## Comparing net spin moment per atom, formation energy and volume per atom across crystals of space group P6/mmm

We calculated the net spin moment per atom, formation energy and volume per atom of 9 crystals of space group P6/mmm with PBE. The calculations were run in Quantum ESPRESSO 7.5. The results are in the table. The mean atomic mass is fixed by the formula. The calculations do not change it.

| crystal | mean atomic mass (u) | net moment per atom (μB) | formation energy (eV/atom) | volume per atom (Å³) |
|---|---|---|---|---|
| HfCo3P2 | 70 | 0.2 | -0.69 | 12.3 |
| CaMnCo10 | 57 | 1.7 | 0.19 | 13.3 |
| CaZrCo10 | 60 | 1.2 | 0.00 | 13.4 |
| BaZrNi10 | 68 | 0.3 | -0.05 | 13.9 |
| ScMn6Ge6 | 62 | 0.9 | -0.33 | 14.2 |
| FeGe | 64 | 0.7 | -0.11 | 14.4 |
| ZnCo | 62 | 0.7 | 0.11 | 14.5 |
| FeCoSn2 | 88 | 0.5 | -0.04 | 17.7 |
| FeNiSn2 | 88 | 0.5 | -0.10 | 18.0 |

- The largest net spin moment per atom belongs to CaMnCo10, with 1.7 μB. The smallest net spin moment per atom belongs to HfCo3P2, with 0.2 μB.
- There is a trend in the table. Crystals with a higher mean atomic mass tend to have a smaller net spin moment per atom.
- Compare FeCoSn2 with HfCo3P2. The mean atomic mass is higher for FeCoSn2 (88 u) than for HfCo3P2 (70 u). But the net spin moment per atom of FeCoSn2 (0.5 μB) is larger than that of HfCo3P2 (0.2 μB).